## Computed mean nearest-neighbour distance, formation energy and density of states near the Fermi level for crystals that contain molybdenum

Using GPAW 26.7.0 at the PBE level, the mean nearest-neighbour distance, formation energy and density of states near the Fermi level were worked out for 8 crystals that contain molybdenum, as the table shows.

```
crystal,structure,mean nearest-neighbour distance (Å),formation energy (eV/atom),DOS within 0.2 eV of the Fermi level (states/eV per atom)
TaMnMoP3,R3,2.4190,-0.5939,0.6
VMo2Si6,Fmmm,2.5929,-0.4569,0.4
Al3Mo,I4/mmm,2.6924,-0.2547,0.8
TiAl4Mo,F222,2.6945,-0.1770,0.9
Ta3ZnMo3Ge,R3,2.5871,-0.1006,0.8
Ni4Mo,I4/m,2.5368,-0.0922,1.1
TaW2Mo,P4/mmm,2.7763,-0.0747,0.4
InMo6As,Pm-3,2.5462,0.0605,0.5
```

There was no obvious pattern connecting the mean nearest-neighbour distance to the density of states near the Fermi level in this set. No crystal in the table exceeded the mean nearest-neighbour distance of TaW2Mo, which came to 2.7763 Å, and none fell below the 2.4190 Å of TaMnMoP3. Although the mean nearest-neighbour distance of Ni4Mo (2.5368 Å) was close to that of InMo6As (2.5462 Å), their densities of states near the Fermi level differed markedly, at 1.1 states/eV per atom and 0.5 states/eV per atom.